We calculated the linear thermal expansion coefficient at 300 K, heat capacity at 300 K and entropy at 298 K of 15 crystals that contain hafnium with PBEsol, using VASP. The results are shown in the table below.

```
crystal     structure  linear thermal expansion at 300 K (×10⁻⁶/K)  isobaric heat capacity at 300 K (J/(K·mol of atoms))  entropy at 298 K (J/(K·mol of atoms))
HfZnAu2       Heusler                                        11.59                                                  25.3                                     48
HfGeS          P4/nmm                                         8.98                                                  23.4                                     30
Hf2SiGeS2       P-4m2                                         8.31                                                  22.7                                     27
HfS2           P2_1/c                                         6.37                                                  22.6                                     29
ZrHfCo4Si4       Cmmm                                         7.45                                                  21.7                                     23
Hf3TiN4        P4/mmm                                         6.36                                                  19.9                                     21
Hf2TiN3        I4/mmm                                         5.96                                                  19.7                                     20
ZrHfN2          P-6m2                                         5.77                                                  19.5                                     19
Zr2HfC3        I4/mmm                                         5.35                                                  19.0                                     18
ZrHf2C3        I4/mmm                                         5.30                                                  19.0                                     19
HfTa3C4        P4/mmm                                         5.33                                                  18.8                                     20
HfSiO4         I4_1/a                                         4.23                                                  16.7                                     14
MgHf2B6          R-3m                                         5.45                                                  16.4                                     13
HfTaB4           Pmmm                                         5.59                                                  16.4                                     15
ZrHf2B6          R-3m                                         4.67                                                  16.1                                     13
```

Among these crystals, the linear thermal expansion coefficient at 300 K is largest for HfZnAu2, where it reaches 11.59 ×10⁻⁶/K. It is smallest for HfSiO4, at 4.23 ×10⁻⁶/K. There is a tendency in the table: where the linear thermal expansion coefficient at 300 K is larger, the heat capacity at 300 K is usually higher as well. It is a tendency, not a strict law, so some crystals may not follow it. We can see an exception when we compare HfTaB4 with ZrHf2C3. HfTaB4 has the larger linear thermal expansion coefficient at 300 K (5.59 ×10⁻⁶/K against 5.30 ×10⁻⁶/K), and yet its heat capacity at 300 K of 16.4 J/(K·mol of atoms) is lower than the 19.0 J/(K·mol of atoms) of ZrHf2C3. The 3 crystals that contain sulfur have a mean linear thermal expansion coefficient at 300 K of 7.89 ×10⁻⁶/K, while the rest have a mean of 6.09 ×10⁻⁶/K.